The table below holds 6 crystals that contain nitrogen. Its columns give the volume per atom and formation energy. The values come from calculations with PBE in SIESTA. Note the difference in origin: the mean atomic mass is set by the formula, while the other values are calculated.

```
crystal,volume per atom (Å³),mean atomic mass (u),formation energy (eV/atom)
InN (zinc blende),16.37,64,-0.016
La2AsN (P4/mmm),24.85,92,-1.179
Al3AsPN (P3m1),18.23,33,-0.561
Ti4V2CN (P-3m1),13.20,40,-0.635
Ta5NbN6 (P-6),11.60,90,-1.369
W3Mo5N8 (Cm),10.23,71,-0.547
```

Of all crystals in the table, La2AsN has the largest volume per atom, at 24.85 Å³. The smallest volume per atom belongs to W3Mo5N8, at 10.23 Å³. Compare the volume per atom with the formation energy. No clear pattern connects the two in this table.